Effective hole mass and band gap of crystals that contain phosphorus

For 7 crystals that contain phosphorus, effective hole mass and band gap were calculated with RPBE using VASP. The results are tabulated below. The calculations use structures relaxed with PBE.

\begin{tabular}{lrr}
\hline
crystal & hole mass (mₑ) & band gap (eV) \\
\hline
Al6AsP5 (P31m) & 0.419 & 1.99 \\
Al3As2P (Cmc2\_1) & 0.346 & 1.90 \\
Al6As5P (P31m) & 0.314 & 1.86 \\
Al3AsP2 (Cc) & 0.321 & 1.63 \\
Al3AsP2 (Cm) & 0.315 & 1.58 \\
Al2Ga6P7N (Pm) & 0.240 & 0.83 \\
AlIn2As2P (Imm2) & 0.103 & 0.47 \\
\hline
\end{tabular}

- Where the effective hole mass is larger, the band gap is mostly larger as well.
- The trend does not hold for Al3AsP2 (Cc) and Al6As5P. With 0.321 mₑ against 0.314 mₑ, the effective hole mass of Al3AsP2 (Cc) is larger, while its band gap, 1.63 eV against 1.86 eV, is smaller.
- Of the crystals listed, Al6AsP5 has the largest band gap (1.99 eV) and AlIn2As2P the smallest band gap (0.47 eV).

RPBE usually gives band gaps smaller than those measured.